Current results on transverse speed of sound, formation energy and elastic constant C33 for crystals of three elements

The table below lists the transverse speed of sound, formation energy and elastic constant C33 I have calculated so far for 6 crystals of three elements, using PBEsol in the unnamed plane-wave code.

| crystal | structure | transverse speed of sound (km/s) | formation energy (eV/atom) | C33 (GPa) |
|---|---|---|---|---|
| Mg6Se5S | R3 | 2.193 | -1.25 | 68.8 |
| MnInGe | P4/nmm | 2.513 | 0.01 | 203.7 |
| TiVC | R3m | 2.983 | -0.58 | 260.6 |
| HfWSi | I4mm | 2.471 | -0.26 | 293.1 |
| Sc3AlN4 | R-3m | 6.037 | -1.84 | 472.1 |
| WMoC | I-4m2 | 3.797 | -0.10 | 526.1 |

Of the crystals in the table, WMoC has the highest elastic constant C33 (526.1 GPa) and Mg6Se5S the lowest elastic constant C33 (68.8 GPa). On the whole, a higher transverse speed of sound is mostly found in the crystals whose elastic constant C33 is higher. The trend fails for HfWSi and MnInGe. HfWSi leads in elastic constant C33, 293.1 GPa to 203.7 GPa, and yet its transverse speed of sound of 2.471 km/s is lower than the 2.513 km/s of MnInGe.